### Crystals that contain selenium and their calculated maximum atomic spin moments

The following table reports calculated maximum atomic spin moments for 11 crystals that contain selenium. The calculations were made with rSCAN, and VASP 6.6.1 was used throughout. All structures used here were first relaxed with PBEsol. Unlike the other columns, the mean atomic mass requires no calculation, being fixed by the formula.

\begin{tabular}{lrr}
\hline
crystal & max. spin moment of an atom (μB) & mean atomic mass (u) \\
\hline
Zr2HfTiSe8 (Pmm2) & 0.77 & 86.7 \\
TiNb2VSe8 (Cm) & 1.72 & 76.4 \\
VPt2Te2Se4 (C2/m) & 1.75 & 112.5 \\
VSe (Cmcm) & 2.38 & 65.0 \\
TaCr2AlSe6 (R3) & 2.88 & 78.6 \\
NbCr2AlSe6 (R3) & 2.89 & 69.8 \\
Cr2AlSbSe6 (R3) & 3.10 & 72.7 \\
VCr2AlSe6 (R3) & 3.12 & 65.6 \\
AlFeBi2Se6 (R3) & 3.67 & 97.5 \\
MnSe (NiAs type) & 4.10 & 67.0 \\
MnCdSe2 (P3m1) & 4.42 & 81.3 \\
\hline
\end{tabular}

At the upper end of the range in maximum atomic spin moment stands MnCdSe2, with 4.42 μB. At the lower end stands Zr2HfTiSe8, with 0.77 μB. The maximum atomic spin moment and the mean atomic mass do not appear to be related in any systematic way here. Although the maximum atomic spin moment of TiNb2VSe8 (1.72 μB) is close to that of VPt2Te2Se4 (1.75 μB), their mean atomic masses differ markedly: 76.4 u against 112.5 u.